For this part of the report, 6 crystals with the rock-salt structure were calculated with vdW-DF-C09 in SIESTA, and their density, mean nearest-neighbour distance and maximum zone-centre phonon frequency without LO shift are given in the table. No calculation was needed for the mean atomic mass, as it was obtained from the formula of each crystal.

| crystal | mean atomic mass (u) | density (g/cm³) | mean nearest-neighbour distance (Å) | max. phonon at Γ, no LO shift (cm⁻¹) |
|---|---|---|---|---|
| MgO | 20.2 | 3.514 | 2.120 | 391.81 |
| TiN | 30.9 | 5.463 | 2.111 | 542.34 |
| NbN | 53.5 | 8.335 | 2.200 | 404.41 |
| InN | 64.4 | 8.317 | 2.343 | 281.05 |
| GaBi | 139.4 | 8.779 | 2.976 | 108.22 |
| SnBi | 163.8 | 8.692 | 3.151 | 77.11 |

The largest mean nearest-neighbour distance in the table was found for SnBi, at 3.151 Å, while the smallest mean nearest-neighbour distance was that of TiN, at 2.111 Å. Crystals with a higher maximum zone-centre phonon frequency without LO shift tended to have a smaller mean nearest-neighbour distance. NbN and MgO went against this. With 404.41 cm⁻¹, NbN had a higher maximum zone-centre phonon frequency without LO shift than MgO, which had 391.81 cm⁻¹. Even so, the mean nearest-neighbour distance of NbN, 2.200 Å, was larger than that of MgO, 2.120 Å.